## Crystals of space group P-6m2: elastic constant C12, density and shear modulus

For 13 crystals of space group P-6m2 I calculated the elastic constant C12, density and shear modulus with r2SCAN+rVV10, running the calculations in the unnamed code. The table lists the results.

```
crystal     C12 (GPa)  density (g/cm³)  shear modulus (GPa)
GaN             246.4             5.29                   49
WMoTe2S2         55.5             7.70                   34
ZrMoS4           69.9             4.32                   24
WMoTe4           29.7             8.51                   31
ScAlGa2O6       250.5             4.87                   59
WMoSe2S2         52.0             7.19                   39
BN              205.5             2.34                  101
W3MoSe8          43.4             8.57                   37
ZrWTe2S2         77.9             7.27                    9
CrMoS4           58.8             4.45                   39
RbPb2AsBr2       25.4             6.18                   14
W3MoTe8          28.5             8.98                   32
WMoSe4           44.2             7.98                   36
```

Crystals with a higher density mostly have a lower elastic constant C12. WMoSe4 has a higher density than RbPb2AsBr2 (7.98 g/cm³ against 6.18 g/cm³), yet its elastic constant C12 is higher (44.2 GPa against 25.4 GPa). Of the crystals in the table, 8 contain molybdenum. Their mean elastic constant C12 is 47.8 GPa, while the others average 161.1 GPa. Of all the crystals here, ScAlGa2O6 has the highest elastic constant C12 (250.5 GPa) and RbPb2AsBr2 the lowest elastic constant C12 (25.4 GPa).